## Computed volume per atom and density for crystals of space group R-3m

We calculate volume per atom and density for 17 crystals of space group R-3m with PET-OMat-S+D3(BJ), running UPET 0.3.1, and list the results below. Unlike the other columns, the mean atomic mass is read off the formula rather than computed.

\begin{tabular}{lrrr}
\hline
crystal & volume per atom (Å³) & density (g/cm³) & mean atomic mass (u) \\
\hline
GaP & 20.324 & 4.114 & 50.35 \\
LiAlO2 & 7.948 & 3.443 & 16.48 \\
AlP & 20.782 & 2.316 & 28.98 \\
NaLaTe2 & 33.002 & 5.247 & 104.27 \\
Cs4CdNi3F12 & 17.017 & 5.114 & 52.41 \\
LiScS2 & 17.021 & 2.830 & 29.00 \\
As2Te2S & 24.800 & 5.853 & 87.42 \\
BaSrO2 & 19.311 & 5.524 & 64.24 \\
BaNb2V2O11 & 16.215 & 3.847 & 37.56 \\
InTe & 35.414 & 5.683 & 121.21 \\
RbKCl2 & 33.169 & 2.446 & 48.87 \\
RbGdS2 & 27.221 & 4.679 & 76.71 \\
AlCuO2 & 9.941 & 5.117 & 30.63 \\
As2Se3 & 22.823 & 5.628 & 77.35 \\
GaS & 21.485 & 3.933 & 50.89 \\
CdCl2 & 25.208 & 4.025 & 61.10 \\
InCuO2 & 13.909 & 6.279 & 52.59 \\
\hline
\end{tabular}

Among these crystals, InTe shows the largest volume per atom (35.414 Å³), while LiAlO2 shows the smallest (7.948 Å³). We see a general tendency for a larger volume per atom to go with a higher mean atomic mass. AlP and InCuO2 do not fit the tendency. With the larger volume per atom (20.782 Å³ against 13.909 Å³), AlP still has the lower mean atomic mass (28.98 u against 52.59 u). NaLaTe2 matches RbKCl2 closely in volume per atom (33.002 Å³ against 33.169 Å³) but not in mean atomic mass, where it has 104.27 u against 48.87 u.